## Crystals of space group P-4m2: band gap, volume per atom and density

PBE calculations in VASP 6.6.1 supplied the band gap, volume per atom and density of the 6 crystals of space group P-4m2 in the following table. The mean atomic mass is not a calculated result. It follows directly from the chemical formula.

| crystal | mean atomic mass (u) | band gap (eV) | volume per atom (Å³) | density (g/cm³) |
|---|---|---|---|---|
| Zr2NbTe4 | 112.3 | 0.0 | 26.0 | 7.159 |
| Cd3Te5 | 121.9 | 0.0 | 38.2 | 5.295 |
| Zr2BeMo3 | 79.9 | 0.0 | 17.5 | 7.585 |
| AlBAs2 | 46.9 | 0.6 | 18.5 | 4.206 |
| Al3InAs4 | 61.9 | 1.1 | 25.0 | 4.120 |
| Be3TeSe2 | 52.1 | 2.0 | 19.1 | 4.524 |

On the whole, the density is lower where the band gap is larger. A departure from this is found for Be3TeSe2 and AlBAs2. Although the band gap of Be3TeSe2 is larger (2.0 eV versus 0.6 eV), its density is higher (4.524 g/cm³ versus 4.206 g/cm³).